**Crystals that contain tin: calculated transverse speed of sound and longitudinal speed of sound**

In this example we computed the transverse speed of sound and longitudinal speed of sound of 7 crystals that contain tin. Every calculation used PBEsol and was run in the unnamed plane-wave code.

| crystal | transverse speed of sound (km/s) | longitudinal speed of sound (km/s) |
|---|---|---|
| Si3SnO8 (P2) | 5.36 | 9.5 |
| Si7Sn (Pmm2) | 4.20 | 7.2 |
| Si3Sn (R3m) | 3.47 | 6.0 |
| HfSnO4 (Pmn2_1) | 3.44 | 6.4 |
| WSn3O8 (Immm) | 3.28 | 6.0 |
| Sn3N4 (P31c) | 2.76 | 5.5 |
| Cu3Ag3Sn2 (P-6m2) | 1.90 | 4.0 |

- When we sorted the crystals by transverse speed of sound, the longitudinal speed of sound mostly rose along with it: where the transverse speed of sound was higher, the longitudinal speed of sound was usually higher too.
- The trend breaks for Si3Sn and HfSnO4. Although the transverse speed of sound of Si3Sn is higher (3.47 km/s, compared with 3.44 km/s for HfSnO4), the longitudinal speed of sound of Si3Sn is lower (6.0 km/s, compared with 6.4 km/s).
- Of all the crystals, Si3SnO8 had the highest transverse speed of sound (5.36 km/s), while Cu3Ag3Sn2 had the lowest (1.90 km/s).